A look at minimum direct gaps in crystals of space group P3m1

Calculations with revPBE, run in Quantum ESPRESSO, supplied the minimum direct gaps of the 9 crystals of space group P3m1 collected in the table below. These calculations started from structures already relaxed with PBE. One column stands apart: the mean atomic mass is read off the formula, not obtained from the calculations.

| crystal | mean atomic mass (u) | minimum direct gap (eV) |
|---|---|---|
| LaScO3 | 46.37 | 3.716 |
| MgZn2S3 | 41.87 | 2.394 |
| MgZnO2 | 30.42 | 1.864 |
| MgZn2Se3 | 65.33 | 1.514 |
| MgZn2O3 | 33.84 | 1.467 |
| MgZn2Te3 | 89.64 | 1.300 |
| Na3Li3P2 | 18.97 | 1.166 |
| SiGe | 50.36 | 0.755 |
| GaInN2 | 53.14 | 0.261 |

Of all the crystals listed, LaScO3 has the largest minimum direct gap, namely 3.716 eV, and GaInN2 the smallest, namely 0.261 eV. The minimum direct gap and the mean atomic mass show no clear connection in this table.